### Calculated volume per atom and Debye temperature for a set of crystals that contain silicon

Calculations with SevenNet at the SevenNet-l3i5 level supply the volume per atom and Debye temperature of the 19 crystals that contain silicon assembled in the table.

<table>
<tr><th>crystal</th><th>structure</th><th>volume per atom (Å³)</th><th>elastic Debye temperature (K)</th></tr>
<tr><td>Sc2ZrSiO7</td><td>Cm</td><td>13.519</td><td>449.2</td></tr>
<tr><td>Ni3PtSi3Ge</td><td>Pm</td><td>13.277</td><td>340.6</td></tr>
<tr><td>LaRu3SiGe</td><td>P6_3/mmc</td><td>17.465</td><td>321.8</td></tr>
<tr><td>V2NiPt5Si8</td><td>Pm</td><td>14.418</td><td>318.5</td></tr>
<tr><td>SnSiO4</td><td>P-42_1m</td><td>10.178</td><td>703.7</td></tr>
<tr><td>ZnSiO3</td><td>R3c</td><td>8.728</td><td>771.8</td></tr>
<tr><td>TaSi2C3</td><td>Imm2</td><td>11.633</td><td>484.6</td></tr>
<tr><td>In2SiGeO7</td><td>Cm</td><td>12.909</td><td>444.7</td></tr>
<tr><td>V4Co2Ni2Si3Ge</td><td>Fmm2</td><td>13.688</td><td>378.4</td></tr>
<tr><td>TaNbIr4Mo2Si4</td><td>Pm</td><td>14.762</td><td>301.0</td></tr>
<tr><td>VInSi2O8</td><td>I-4m2</td><td>10.501</td><td>556.9</td></tr>
<tr><td>CsAlSiO4</td><td>P1</td><td>16.944</td><td>367.7</td></tr>
<tr><td>NiIr3Si3Ge</td><td>Pm</td><td>14.295</td><td>266.5</td></tr>
<tr><td>Ag2SiSe3</td><td>Cmc2_1</td><td>25.443</td><td>159.1</td></tr>
<tr><td>Cd2Si2Sb3As</td><td>C2</td><td>29.627</td><td>179.4</td></tr>
<tr><td>NbWSiC</td><td>R3m</td><td>13.641</td><td>363.4</td></tr>
<tr><td>Mg2SiSnO6</td><td>Cc</td><td>11.610</td><td>484.5</td></tr>
<tr><td>HfSiGe2O8</td><td>P2</td><td>9.728</td><td>561.3</td></tr>
<tr><td>SiGe9</td><td>Imm2</td><td>23.375</td><td>287.3</td></tr>
</table>

In most of these crystals a larger volume per atom is matched by a lower Debye temperature, although this holds as a tendency rather than a rule. A counterexample is provided by LaRu3SiGe, whose volume per atom is larger than that of NiIr3Si3Ge (17.465 Å³ against 14.295 Å³) while its Debye temperature is higher (321.8 K against 266.5 K).